A table of maximum atomic spin moment, gap between filled and empty levels and maximum shift of a host atom for point defects in crystals that contain manganese

Using the unnamed code with PBE, we obtained the maximum atomic spin moment, gap between filled and empty levels and maximum shift of a host atom of 10 point defects in crystals that contain manganese, listed below.

| crystal | crystal structure | defect | max. spin moment of an atom (μB) | gap between filled and empty levels (eV) | max. shift of a host atom (Å) |
|---|---|---|---|---|---|
| MnCO3 | R-3c | O interstitial, cell of 41 atoms | 4.2 | 1.8 | 0.734 |
| MnO | R-3m | O vacancy, +4.5% biaxial strain in the (0001) plane, cell of 31 atoms | 4.1 | 0.5 | 0.034 |
| MnS | R-3m | H interstitial, cell of 29 atoms | 4.1 | 0.5 | 0.480 |
| Mn2NiO3 | P-3m1 | Mn vacancy, cell of 47 atoms | 3.9 | 0.2 | 0.356 |
| MnAl2O4 | spinel | O vacancy, cell of 55 atoms | 3.9 | 1.8 | 0.335 |
| V2MnFeO7 | C2 | O vacancy (site 2 of 4), cell of 32 atoms | 3.9 | 0.0 | 0.415 |
| V2Mn2O7 | C2/m | O vacancy (2-fold site), cell of 32 atoms | 3.8 | 0.0 | 0.448 |
| Ba2MnO3 | C2/c | O interstitial, cell of 25 atoms | 3.7 | 0.4 | 1.020 |
| Li2Mn3CdO8 | R-3m | Mn vacancy, cell of 27 atoms | 2.5 | 0.0 | 0.394 |
| Li2MgMn3O8 | R-3m | Li-on-Mn antisite, cell of 28 atoms | 2.4 | 0.0 | 0.184 |

Crystals with a larger gap between filled and empty levels tend to have a larger maximum atomic spin moment as well. For the O interstitial in Ba2MnO3 and the O vacancy in V2MnFeO7 the pattern is reversed: the O interstitial in Ba2MnO3 leads in gap between filled and empty levels (0.4 eV against 0.0 eV), yet its maximum atomic spin moment is smaller (3.7 μB against 3.9 μB).

The O vacancy in MnAl2O4 and the O vacancy in MnO do not follow the tendency either, since the O vacancy in MnAl2O4 has the larger gap between filled and empty levels (1.8 eV vs. 0.5 eV) while its maximum atomic spin moment is smaller than that of the O vacancy in MnO (3.9 μB vs. 4.1 μB). The O interstitial in MnCO3 shows the largest maximum atomic spin moment in the table, at 4.2 μB, while the Li-on-Mn antisite in Li2MgMn3O8 shows the smallest, at 2.4 μB.